Results for crystals of space group P-43m that contain nitrogen: band gap and lattice parameter a

We calculated the band gap and lattice parameter a of 7 crystals of space group P-43m that contain nitrogen with r2SCAN, using GPAW 26.7.0. The results are collected in the table.

| crystal | band gap (eV) | a (Å) |
|---|---|---|
| H4BrN | 4.8 | 4.0180 |
| Al3BN4 | 4.0 | 4.1986 |
| InB3N4 | 3.9 | 4.0052 |
| B4As3N | 0.3 | 4.5189 |
| B4AsN3 | 1.0 | 3.9571 |
| AlB3N4 | 4.2 | 3.8228 |
| ScB3N4 | 3.4 | 3.9634 |

The lattice parameter a did not follow the band gap in any clear way here. At the top of the range for lattice parameter a was B4As3N with 4.5189 Å. At the bottom was AlB3N4 with 3.8228 Å.